The table below lists surface energy and mean nearest-neighbour distance for 11 films with (11-20) faces, all calculated with PET-OMat-S in UPET.

```
crystal	crystal structure	film	surface energy (J/m²)	mean nearest-neighbour distance (Å)
ZnHgBiBr(11-20)	P3m1	4.7 Å	0.05	2.680
Al3Ga2As5(11-20)	R3m	8.0 Å	0.64	2.461
Si2Ge5C3(11-20)	R3m	6.9 Å	0.65	2.023
GaInAsN(11-20)	R3m	5.7 Å	0.66	2.100
ScGaInN3(11-20)	P3m1	6.3 Å	1.49	2.037
Pt(11-20)	hcp	5.5 Å	1.66	2.573
TiSiC2(11-20)	P6_3mc	6.3 Å	1.68	1.872
ZrHf3(11-20)	P-6m2	9.6 Å	1.80	3.056
CoCu2Ru(11-20)	P3m1	3.9 Å	2.15	2.431
CrMoCN(11-20)	P-6m2	5.5 Å	2.51	1.972
RhRu(11-20)	R-3m	5.3 Å	2.62	2.572
```

Of all entries, ZrHf3(11-20) has the largest mean nearest-neighbour distance, at 3.056 Å, and TiSiC2(11-20) the smallest, at 1.872 Å. Sorting the table by mean nearest-neighbour distance does not bring the surface energy into any clear order.